Computed with PBEsol (unnamed code): change in volume per atom, maximum gap near the Fermi level and distance to the site's neighbours for 10 point defects in crystals that contain mercury.

```
crystal,crystal structure,defect,change in volume (%),max. gap near the Fermi level (eV),mean distance to neighbours (Å)
Ag2HgSiSe2S2,C2,"O-doped, cell of 32 atoms",-2.413,0.333,1.60
Mg3Zn2HgO6,C2,"F-doped, cell of 36 atoms",1.290,0.842,2.08
Zn3HgS4,Pm,"16.7% Al, +2% biaxial strain in the (010) plane",0.927,0.744,2.32
CdHgS2,Pna2_1,"Zn-doped, cell of 32 atoms",-1.721,0.410,2.35
Cd5HgSe5S,R3,"Al-doped, cell of 24 atoms",-0.478,0.282,2.41
MgHgS2,Cm,"Cd-doped, cell of 32 atoms",0.630,0.955,2.52
ZnCdHgTe3,P1,"Sb-doped, cell of 36 atoms",-0.322,0.256,2.65
ZnCd3HgSe5,Cm,"Br-doped, cell of 40 atoms",1.655,0.201,2.88
Cd3Hg3Te5S,Cm,"Bi-doped, cell of 36 atoms",1.613,0.214,2.96
ZnCd5Hg2Se8,Cm,12.5% I,5.309,0.260,3.04
```

The change in volume per atom and the distance to the site's neighbours tend to move together: larger change in volume per atom, larger distance to the site's neighbours. An exception: F-doped Mg3Zn2HgO6 has a larger change in volume per atom than Al-doped Cd5HgSe5S (1.290 %, -0.478 %), and still its distance to the site's neighbours is smaller (2.08 Å, 2.41 Å).